## Minimum optical phonon frequency, density and formation energy for a set of crystals that contain tellurium

The table lists the minimum optical phonon frequency, density and formation energy of 11 crystals that contain tellurium, as calculated with PET-MAD-S 1.6 in UPET.

| crystal | structure | min. optical phonon at Γ (cm⁻¹) | density (g/cm³) | formation energy (eV/atom) |
|---|---|---|---|---|
| Mg4PTe2Br | Pmm2 | 39 | 3.1 | -1.0218 |
| Ge3TeS2 | P-3m1 | -139 | 5.1 | -0.0820 |
| GeAs2Te2S2 | I-4m2 | -175 | 5.2 | 0.1307 |
| Zn2Cd2TeSe3 | Pmm2 | 42 | 5.5 | -0.7393 |
| BeCd4Te5 | R3m | 19 | 5.6 | -0.5090 |
| In2GeTe2S2 | Imm2 | -138 | 5.6 | -0.3008 |
| ZnCdHgTe3 | Imm2 | 27 | 6.4 | -0.4535 |
| Zn3Sn2Te5 | C2/m | -87 | 6.6 | -0.2446 |
| Zn2TeSe | R-3m | -53 | 6.7 | -0.3781 |
| Sn2Pb3Te3Se2 | I4mm | -89 | 7.2 | -0.4580 |
| TaTe4 | P4/mcc | 60 | 7.6 | -0.2925 |

The density and the minimum optical phonon frequency vary largely independently of each other in the table. Zn2Cd2TeSe3 and In2GeTe2S2 have nearly the same density (5.5 g/cm³ and 5.6 g/cm³), but clearly different values of minimum optical phonon frequency (42 cm⁻¹ and -138 cm⁻¹). Imaginary phonon frequencies are listed in the table as negative values. Their presence shows that the structure is not stable in the given form.